Below are the calculated transverse speed of sound and lattice parameter a of 7 crystals of space group P1 that contain oxygen. The calculations used SevenNet-0 as implemented in SevenNet.

```
crystal	transverse speed of sound (km/s)	a (Å)
Ge3Se5O	1.646	6.0672
K2Li8TaNbO10	3.206	5.8498
ZrHf2Si3O12	2.454	5.6878
SiGe2SnO8	2.321	5.2622
TiSi2GeN4O2	4.131	5.1248
Al5In3O12	3.921	5.0551
YScSiGeO7	3.550	4.8365
```

In lattice parameter a, the table spans from YScSiGeO7, at 4.8365 Å, up to Ge3Se5O, at 6.0672 Å. As a rule, though not without exceptions, the transverse speed of sound is lower for crystals whose lattice parameter a is larger. A departure from this pattern is seen for K2Li8TaNbO10 and SiGe2SnO8. Their lattice parameters a are 5.8498 Å and 5.2622 Å, so K2Li8TaNbO10 has the larger lattice parameter a, but the transverse speeds of sound are 3.206 km/s and 2.321 km/s, so the transverse speed of sound of K2Li8TaNbO10 is higher. It should be kept in mind that these calculations say nothing about whether each crystal can actually be made. Some of them are known only on paper.